## Results for crystals that contain rhenium: bulk modulus, entropy at 298 K and linear thermal expansion coefficient at 300 K

This table gives the bulk modulus, entropy at 298 K and linear thermal expansion coefficient at 300 K of 10 crystals that contain rhenium. All values were calculated with PBEsol using VASP 6.6.1.

```
crystal	structure	bulk modulus (GPa)	entropy at 298 K (J/(K·mol of atoms))	linear thermal expansion at 300 K (×10⁻⁶/K)
OsRe	Pmma	426.2	33.47	5
ReB2	P6_3/mmc	361.8	12.95	4
PtRe	Pmma	357.7	36.59	6
ReSi	P2_13	273.9	26.73	6
TiRe	CsCl type	250.5	29.68	6
Ti4FeRe3	Im-3m	236.4	28.41	6
Ti2FeRe	P4/mmm	224.4	27.26	7
Ti4Fe3Re	Im-3m	216.2	25.61	7
ReTeS	F-43m	82.2	29.48	6
NaReO4	I4_1/a	28.6	25.86	41
```

The lowest bulk modulus in this set is that of NaReO4 (28.6 GPa), and the highest is that of OsRe (426.2 GPa). There is a general tendency for the linear thermal expansion coefficient at 300 K to be smaller when the bulk modulus is higher. For Ti2FeRe and ReTeS, the trend is reversed: Ti2FeRe has the higher bulk modulus of the two (224.4 GPa and 82.2 GPa), but the linear thermal expansion coefficient at 300 K of Ti2FeRe (7 ×10⁻⁶/K) is larger than that of ReTeS (6 ×10⁻⁶/K).